Calculations with r2SCAN, carried out in the unnamed plane-wave code, gave the substitution energy and density of states near the Fermi level of 15 tungsten-doped crystals shown in the table.

```
crystal    crystal structure                                                               defect  substitution energy (eV)  DOS within 0.4 eV of the Fermi level (states/eV per atom)
MoN                 P6_3/mmc  W-doped, −0.8% biaxial strain in the (0001) plane, cell of 32 atoms                     0.189                                                        0.4
AlRu               CsCl type                                            W-doped, cell of 32 atoms                     0.250                                                        0.7
Ti2MoSi6                C222                                            W-doped, cell of 36 atoms                     0.407                                                        0.3
VRh                   P4/mmm                                            W-doped, cell of 32 atoms                     0.547                                                        1.0
MoAs                P6_3/mmc                                            W-doped, cell of 32 atoms                     0.792                                                        0.5
TaNb3C3                  R3m                                            W-doped, cell of 28 atoms                     1.148                                                        0.3
Hf5NbC6                P-3m1                                            W-doped, cell of 48 atoms                     1.570                                                        0.2
Ta2NbC3                P-3m1                                            W-doped, cell of 24 atoms                     1.837                                                        0.3
Hf8CN4                  R-3m                                            W-doped, cell of 52 atoms                     2.090                                                        0.4
TiTaSi4                 Amm2                                            W-doped, cell of 30 atoms                     2.142                                                        0.4
TiTaC2                  Pmmn                                            W-doped, cell of 32 atoms                     2.215                                                        0.3
NbMoN2                  Pmm2                                            W-doped, cell of 32 atoms                     2.268                                                        0.4
Lu8Te                  P-62m                                            W-doped, cell of 27 atoms                     2.434                                                        0.9
Zr2HfTiN4               P2/m                                            W-doped, cell of 32 atoms                     3.727                                                        0.3
ZrHfN2                   P-1                                            W-doped, cell of 32 atoms                     3.905                                                        0.3
```

The substitution energy ranged from 0.189 eV for W-doped MoN to 3.905 eV for W-doped ZrHfN2. A comparison of the substitution energy with the density of states near the Fermi level revealed no systematic connection for these crystals. For the 4 crystals that contain hafnium, the substitution energy averaged 2.823 eV. The other crystals averaged 1.294 eV.